Calculated mean nearest-neighbour distance and electron affinity of films with (111) faces

The table lists mean nearest-neighbour distance and electron affinity for 9 films with (111) faces, calculated with r2SCAN in VASP 6.6.1.

```
crystal        crystal structure    film  mean nearest-neighbour distance (Å)  electron affinity (eV)
K2S(111)            antifluorite  12.7 Å                                 3.20                   0.779
SrF2(111)               fluorite  16.6 Å                                 2.50                   0.854
Li2Se(111)          antifluorite  10.3 Å                                 2.56                   1.000
BaCl2(111)              fluorite  12.8 Å                                 3.16                   1.342
Mg3P2(111)                 Pn-3m  13.9 Å                                 2.54                   2.607
Rb2SnBr6(111)              Fm-3m   6.1 Å                                 2.83                   4.506
CdF2(111)               fluorite  12.5 Å                                 2.34                   4.737
K2PtBr6(111)               Fm-3m  18.3 Å                                 2.72                   5.054
Rb2PdCl6(111)              Fm-3m  11.4 Å                                 2.58                   5.412
```

In this set, electron affinities do not follow mean nearest-neighbour distances in any clear way. At the top in mean nearest-neighbour distance stands K2S(111) with 3.20 Å, at the bottom CdF2(111) with 2.34 Å.